The following table contains the degree of spin polarisation near the Fermi level and density of 6 crystals of space group Fm-3m. All values are calculated, using HSE06 in the unnamed plane-wave code.

```
crystal   degree of spin polarisation (%)  density (g/cm³)
Fe7Ru                               70.95              7.8
Fe7Ni                               58.97              7.5
Fe7Cu                               55.03              7.4
Fe7Co                               63.50              7.4
MnFe7                               48.71              7.0
KBaTi2O6                           100.00              5.0
```

The density ranges from 5.0 g/cm³ for KBaTi2O6 to 7.8 g/cm³ for Fe7Ru. The table does not suggest any clear connection between the degree of spin polarisation near the Fermi level and the density.